Below are 21 crystals of space group P4_2/mnm. Their density and volume per atom come from MACE-MPA-0 calculations run in MACE 0.3.16. Unlike the other columns, the mean atomic mass comes from the formula, not from the calculations.

```json
[
  {"crystal": "Ta", "density (g/cm³)": 16.105, "volume per atom (Å³)": 18.66, "mean atomic mass (u)": 180.95},
  {"crystal": "Ga3Ir", "density (g/cm³)": 9.234, "volume per atom (Å³)": 18.05, "mean atomic mass (u)": 100.35},
  {"crystal": "Ga3Os", "density (g/cm³)": 9.120, "volume per atom (Å³)": 18.18, "mean atomic mass (u)": 99.85},
  {"crystal": "BiO2", "density (g/cm³)": 8.391, "volume per atom (Å³)": 15.90, "mean atomic mass (u)": 80.33},
  {"crystal": "Ta2NiO6", "density (g/cm³)": 8.149, "volume per atom (Å³)": 11.70, "mean atomic mass (u)": 57.40},
  {"crystal": "Ta2CoO6", "density (g/cm³)": 8.067, "volume per atom (Å³)": 11.82, "mean atomic mass (u)": 57.43},
  {"crystal": "CdBi2O6", "density (g/cm³)": 7.872, "volume per atom (Å³)": 14.68, "mean atomic mass (u)": 69.60},
  {"crystal": "TiNi4As2", "density (g/cm³)": 7.825, "volume per atom (Å³)": 13.11, "mean atomic mass (u)": 61.78},
  {"crystal": "Ga3Fe", "density (g/cm³)": 6.948, "volume per atom (Å³)": 15.84, "mean atomic mass (u)": 66.25},
  {"crystal": "SnO2", "density (g/cm³)": 6.656, "volume per atom (Å³)": 12.53, "mean atomic mass (u)": 50.24},
  {"crystal": "CoSb2O6", "density (g/cm³)": 6.277, "volume per atom (Å³)": 11.71, "mean atomic mass (u)": 44.27},
  {"crystal": "CdO", "density (g/cm³)": 5.963, "volume per atom (Å³)": 17.88, "mean atomic mass (u)": 64.20},
  {"crystal": "Ni2TeO6", "density (g/cm³)": 5.824, "volume per atom (Å³)": 10.80, "mean atomic mass (u)": 37.89},
  {"crystal": "MoO2", "density (g/cm³)": 5.806, "volume per atom (Å³)": 12.20, "mean atomic mass (u)": 42.65},
  {"crystal": "GaN", "density (g/cm³)": 5.725, "volume per atom (Å³)": 12.14, "mean atomic mass (u)": 41.87},
  {"crystal": "AsO2", "density (g/cm³)": 5.251, "volume per atom (Å³)": 11.27, "mean atomic mass (u)": 35.64},
  {"crystal": "ZrO2", "density (g/cm³)": 5.117, "volume per atom (Å³)": 13.33, "mean atomic mass (u)": 41.07},
  {"crystal": "V2Al", "density (g/cm³)": 5.115, "volume per atom (Å³)": 13.95, "mean atomic mass (u)": 42.96},
  {"crystal": "Na3PtO2", "density (g/cm³)": 4.899, "volume per atom (Å³)": 16.73, "mean atomic mass (u)": 49.34},
  {"crystal": "VO2", "density (g/cm³)": 4.440, "volume per atom (Å³)": 10.34, "mean atomic mass (u)": 27.65},
  {"crystal": "MgF2", "density (g/cm³)": 3.019, "volume per atom (Å³)": 11.42, "mean atomic mass (u)": 20.77}
]
```

The highest density in the set belongs to Ta at 16.105 g/cm³, the lowest to MgF2 at 3.019 g/cm³. In most cases a crystal whose mean atomic mass is higher than another's also has a density that is higher.

One case against the tendency: Na3PtO2 has a mean atomic mass of 49.34 u and Ni2TeO6 one of 37.89 u, but the density of Na3PtO2 (4.899 g/cm³) is lower than that of Ni2TeO6 (5.824 g/cm³). Compared with Ni2TeO6, the crystal Na3PtO2 is less dense despite its heavier atoms. The explanation lies in the volume per atom, 16.73 Å³ for Na3PtO2 and 10.80 Å³ for Ni2TeO6. Density divides the mean atomic mass by this volume, so the roomier packing gives the lower value. Taking only the 3 crystals that contain tantalum, the mean density comes to 10.774 g/cm³, against 6.305 g/cm³ for the remaining ones.